I ran r2SCAN calculations in GPAW for 9 crystals of space group P4/mmm. The table gives their density of states near the Fermi level, formation energy and Fermi velocity. Unlike the other columns, the mean atomic mass is fixed by the formula.

| crystal | DOS within 0.2 eV of the Fermi level (states/eV per atom) | mean atomic mass (u) | formation energy (eV/atom) | mean Fermi velocity (×10⁵ m/s) |
|---|---|---|---|---|
| CdSnSe2 | 0.171 | 97.3 | -0.511 | 7.4 |
| LiMgH2 | 0.197 | 8.3 | -0.030 | 6.8 |
| MnPt | 0.237 | 125.0 | -0.697 | 9.7 |
| Ga2TeS | 0.325 | 74.8 | -0.277 | 9.3 |
| GaInSe2 | 0.367 | 85.6 | -0.470 | 8.3 |
| HfTaSi2 | 0.478 | 103.9 | -0.317 | 5.4 |
| SnPb | 0.564 | 163.0 | 0.155 | 12.4 |
| TaVRu2 | 0.868 | 108.5 | -0.321 | 3.7 |
| TaRu | 0.932 | 141.0 | -0.340 | 5.1 |

- SnPb comes out with the highest formation energy, 0.155 eV/atom. At the other end is MnPt, with -0.697 eV/atom.
- Sorting by formation energy doesn't bring the density of states near the Fermi level into any clear order.
- HfTaSi2 and TaVRu2 have nearly the same formation energy, -0.317 eV/atom and -0.321 eV/atom. Their density of states near the Fermi level differs clearly, 0.478 states/eV per atom against 0.868 states/eV per atom.